## Computed gap between filled and empty levels and maximum atomic spin moment across point defects in crystals that contain fluorine

Using VASP with PBEsol, we calculated the gap between filled and empty levels and maximum atomic spin moment of 11 point defects in crystals that contain fluorine. The results are tabulated here.

```
crystal   crystal structure                                                                      defect  gap between filled and empty levels (eV)  max. spin moment of an atom (μB)
AlF3              ReO3 type                                            F interstitial, cell of 33 atoms                                     0.000                              0.70
Ba2CuO2F               R-3m                                                  Ni-doped, cell of 42 atoms                                     0.000                              0.80
CsKNiF6               F-43m                                                 K vacancy, cell of 35 atoms                                     0.000                              0.13
MnFe3F8                Cmmm                                  Fe vacancy (site 1 of 2), cell of 23 atoms                                     0.000                              4.58
LiFeF3                P2_13                                                Li vacancy, cell of 39 atoms                                     0.000                              3.77
Li2MnF4                Cmmm                                                Mn vacancy, cell of 27 atoms                                     0.000                              4.13
CoF2               P4_2/mnm  Li interstitial, −1.6% biaxial strain in the (001) plane, cell of 25 atoms                                     0.000                              2.61
Y3SiF5                P-62m                                                 Y vacancy, cell of 26 atoms                                     0.000                              0.09
PbClF                  Pmmn     F interstitial, −2% biaxial strain in the (100) plane, cell of 25 atoms                                     0.206                              0.30
TlPF6                  R-3m          Pb-doped, −1% biaxial strain in the (0001) plane, cell of 32 atoms                                     0.382                              0.37
Li2MnF5                C2/c                                                  Pt-doped, cell of 32 atoms                                     0.931                              3.62
```

In this set, gap between filled and empty levels and maximum atomic spin moment appear unrelated. The 3 crystals that contain manganese have a mean maximum atomic spin moment of 4.11 μB, the others 1.10 μB. Maximum atomic spin moments range from 0.09 μB for the Y vacancy in Y3SiF5 to 4.58 μB for the Fe vacancy in MnFe3F8.